Point defects in crystals that contain tellurium and their calculated outward shift of the neighbours and maximum gap near the Fermi level

The following table contains outward shift of the neighbours and maximum gap near the Fermi level for 17 point defects in crystals that contain tellurium. The values were calculated with the unnamed code at the r2SCAN level.

| crystal | crystal structure | defect | mean outward shift of neighbours (Å) | max. gap near the Fermi level (eV) |
|---|---|---|---|---|
| ZrHf2Te2S4 | – | Hf vacancy, sheet, cell of 35 atoms | 0.327 | 0.96 |
| Zn4Cd2Te3S3 | Cm | Te vacancy (site 1 of 3), cell of 35 atoms | -0.079 | 1.51 |
| Zn2CdTe3 | P3m1 | Zn-on-Cd antisite, cell of 24 atoms | -0.136 | 1.38 |
| Zn3Cd2Te2S3 | R3m | Te vacancy (site 2 of 2), cell of 29 atoms | -0.214 | 1.17 |
| ZnCd5Te5S | P3m1 | S-on-Te antisite (site 2 of 5), cell of 36 atoms | -0.233 | 0.63 |
| ZrHfTeS3 | – | Te-on-S antisite (site 2 of 3), sheet, cell of 36 atoms | 0.035 | 0.21 |
| GeSn4Te5 | R-3m | Sn vacancy (site 2 of 2), cell of 29 atoms | -0.001 | 0.49 |
| Mg2ZnCdTe4 | Cm | Te vacancy (next to 3 Mg and 1 Zn), cell of 31 atoms | -0.202 | 1.39 |
| Zn2CdTe2S | Cm | Te vacancy (next to 1 Cd and 3 Zn), cell of 35 atoms | -0.158 | 1.50 |
| ZrGeTe4 | Cmc2_1 | Ge-on-Zr antisite, cell of 36 atoms | 0.006 | 0.25 |
| Zn3CdHg3Te7 | R3m | Zn-on-Hg antisite (site 2 of 3), cell of 42 atoms | -0.154 | 0.44 |
| In2SnTe | I-42d | In vacancy, cell of 31 atoms | -0.331 | 0.21 |
| Ga2Ag2Te3S | C2 | Ga vacancy, cell of 31 atoms | -0.146 | 0.92 |
| Bi2Sb4Te9 | – | Sb-on-Te antisite (site 3 of 9), sheet, cell of 30 atoms | -0.073 | 0.76 |
| MgZn4Te2Se3 | Cm | Zn-on-Te antisite (next to 4 Zn), cell of 30 atoms | -0.168 | 0.83 |
| Bi3SbTe6 | – | Te vacancy (site 5 of 6), sheet, cell of 19 atoms | -0.078 | 0.49 |
| Cd2TeSe | P-4m2 | Cd vacancy, cell of 31 atoms | -0.206 | 1.04 |

Among the crystals listed, the Hf vacancy in ZrHf2Te2S4 has the largest outward shift of the neighbours, at 0.327 Å, and the In vacancy in In2SnTe the smallest, at -0.331 Å. No clear relation between the outward shift of the neighbours and the maximum gap near the Fermi level is apparent in this table. A mean outward shift of the neighbours of 0.123 Å is found for the 3 crystals that contain zirconium, compared with -0.156 Å for the remainder.